Runs with r2SCAN in VASP give the formation energy and density of 11 crystals of space group Cmce shown below. The mean atomic mass is not a calculated result. It follows from the formula.

```
crystal    formation energy (eV/atom)  mean atomic mass (u)  density (g/cm³)
Sr2SnO4                         −2.68                  51.1              5.7
NiGe2                           −0.10                  68.0              7.6
AlIn3P4                         −0.08                  61.9              5.1
Ag2Te                           −0.05                 114.4              8.0
WBi2O6                          −1.84                  77.5              9.5
Ca2TaO4                         −3.07                  46.4              5.8
SnBi                             0.16                 163.8              9.1
YTeO                            −2.50                  77.5              6.2
RuGe2                           −0.06                  82.1              8.4
Hf2Ni3Si4                       −0.76                  71.7              9.0
PdGe2                           −0.15                  83.9              8.0
```

As a rule, where the density is higher, the mean atomic mass is higher too. Not every pair follows the rule. The density of WBi2O6 is higher than that of Ag2Te, 9.5 g/cm³ against 8.0 g/cm³, yet its mean atomic mass, 77.5 u, is lower than that of Ag2Te, 114.4 u.

Although its atoms are heavier, Ag2Te is the less dense crystal. The reason is space: the volume per atom of Ag2Te is 23.878 Å³, while that of WBi2O6 is 13.547 Å³. Since density equals mean atomic mass divided by volume per atom, this outweighs the heavier atoms. A further exception involves Hf2Ni3Si4 and PdGe2. Of the two, Hf2Ni3Si4 has the higher density (9.0 g/cm³ versus 8.0 g/cm³) and yet the lower mean atomic mass (71.7 u versus 83.9 u). PdGe2 has the heavier atoms but is still less dense than Hf2Ni3Si4. Its atoms take up more room, 17.379 Å³ against 13.233 Å³. Density is mean atomic mass over volume per atom, so the larger volume accounts for the difference. The crystals SnBi and Hf2Ni3Si4 have nearly the same density, 9.1 g/cm³ and 9.0 g/cm³, but clearly different mean atomic masses, 163.8 u and 71.7 u.